Tabulated are calculated band gaps (HSE06@PBE, GPAW 26.7.0) for 10 crystals that contain zinc. The calculations use structures previously relaxed with PBEsol. The mean atomic mass is not a calculated result but follows from the formula.

| crystal | mean atomic mass (u) | band gap (eV) |
|---|---|---|
| Zn3CdTe4 (Pm) | 102.4 | 1.890 |
| ZnSb (Pbca) | 93.6 | 0.516 |
| ZnPbS2 (Cm) | 84.2 | 1.593 |
| ZnCd5SeS5 (P3m1) | 72.2 | 1.674 |
| MgZnCd2TeS3 (P1) | 67.3 | 2.328 |
| Zn4TeS3 (Amm2) | 60.7 | 1.615 |
| Zn2Cd2GeSnO8 (Pmm2) | 48.2 | 2.228 |
| Mg3ZnSe2S2 (Cmmm) | 45.0 | 2.068 |
| Mg5Zn2O7 (C2/m) | 26.0 | 4.641 |
| Mg3ZnO4 (C2/m) | 25.3 | 5.144 |

Crystals with a higher mean atomic mass mostly have a smaller band gap. The trend does not hold for Zn3CdTe4 and ZnPbS2: with a higher mean atomic mass (102.4 u against 84.2 u), Zn3CdTe4 has a larger band gap (1.890 eV against 1.593 eV). A further exception is MgZnCd2TeS3: its mean atomic mass is higher than that of Mg3ZnSe2S2 (67.3 u vs. 45.0 u), yet its band gap is larger (2.328 eV vs. 2.068 eV). A mean band gap of 4.004 eV holds for the 3 crystals that contain oxygen, compared with 1.669 eV for the others.